## Results for crystals that contain lithium: formation energy and band gap

The formation energy and band gap given here for 15 crystals that contain lithium were obtained by calculation, with MS2 as the method and GPAW as the code.

| crystal | formation energy (eV/atom) | band gap (eV) |
|---|---|---|
| LiO (zinc blende) | −0.60 | 0.00 |
| LiAg (CsCl type) | −0.15 | 0.00 |
| LiAlSi (half-Heusler) | −0.24 | 0.42 |
| BaLiAs (P-6m2) | −1.02 | 0.83 |
| Na2LiInP2 (P-4m2) | −0.54 | 0.96 |
| LiGaC (P6_3/mmc) | 0.35 | 1.37 |
| Li2ScBiS4 (C2/m) | −1.37 | 1.84 |
| Li2ScAsS4 (C2/m) | −1.29 | 1.87 |
| CsLi3S2 (P-3m1) | −1.11 | 3.11 |
| Na3LiH4 (Pm-3m) | −0.31 | 4.02 |
| LiLuO2 (I4_1/amd) | −2.95 | 4.17 |
| Na3LiI4 (P-43m) | −1.39 | 4.56 |
| Na3LiBr4 (P-43m) | −1.66 | 4.97 |
| Na3LiCl4 (P-43m) | −1.88 | 5.67 |
| Li3Cl2F (I4/mmm) | −2.17 | 6.76 |

The highest formation energy in this set belongs to LiGaC (0.35 eV/atom), and the lowest formation energy belongs to LiLuO2 (−2.95 eV/atom). In general, a larger band gap goes along with a lower formation energy in these crystals, with some exceptions.

One exception is LiGaC compared with LiO. Although the band gap of LiGaC is larger, at 1.37 eV against 0.00 eV, its formation energy of 0.35 eV/atom is higher than the −0.60 eV/atom of LiO. Another case that does not follow the tendency involves Na3LiH4 and BaLiAs. The band gap of Na3LiH4 is larger (4.02 eV against 0.83 eV), but its formation energy of −0.31 eV/atom is higher than that of BaLiAs, which is −1.02 eV/atom. The series Na3LiCl4 −1.88 eV/atom, Na3LiBr4 −1.66 eV/atom, Na3LiI4 −1.39 eV/atom differs in a single element that descends one group, and along it the formation energy goes up each time.